## Computed band gap, density and volume per atom for a set of crystals of space group Imm2 that contain oxygen

For 14 crystals of space group Imm2 that contain oxygen, the band gap, density and volume per atom were determined by calculation. The method was PBEsol and the code was ABINIT. The mean atomic mass requires no calculation, as it is fixed by the chemical formula.

| crystal | band gap (eV) | density (g/cm³) | volume per atom (Å³) | mean atomic mass (u) |
|---|---|---|---|---|
| TiSnPb2O6 | 2.6 | 8.6 | 13.03 | 67.7 |
| ZrTiPb2O6 | 2.4 | 8.1 | 13.28 | 64.9 |
| BaSrHf2O6 | 3.9 | 8.1 | 13.86 | 67.8 |
| SiGe2SnO8 | 1.8 | 6.0 | 9.70 | 35.0 |
| BaSrZr2O6 | 3.5 | 5.9 | 14.15 | 50.3 |
| Cu2GeO3 | 0.0 | 5.9 | 11.70 | 41.3 |
| ScAl2InO6 | 2.4 | 5.3 | 9.71 | 31.0 |
| YScAl2O6 | 3.9 | 4.8 | 9.75 | 28.4 |
| Ti2SiGeO8 | 1.4 | 4.7 | 9.46 | 27.0 |
| SiSnC2O8 | 2.2 | 3.6 | 11.52 | 24.9 |
| LiNO2 | 2.0 | 2.2 | 10.12 | 13.2 |
| NaLi2N3O6 | 2.1 | 2.2 | 11.22 | 14.6 |
| Na2LiN3O6 | 2.1 | 2.2 | 12.26 | 15.9 |
| NaNO2 | 2.4 | 2.1 | 13.33 | 17.2 |

Values of the density range from 2.1 g/cm³ for NaNO2 to 8.6 g/cm³ for TiSnPb2O6. A higher density is, for the most part, accompanied by a higher mean atomic mass. LiNO2 and NaNO2 run counter to this tendency. The density of LiNO2 (2.2 g/cm³) exceeds that of NaNO2 (2.1 g/cm³), whereas the mean atomic mass of LiNO2 (13.2 u) is lower than that of NaNO2 (17.2 u). The 4 crystals that contain nitrogen have a mean density of 2.2 g/cm³, compared with 6.1 g/cm³ for the remainder.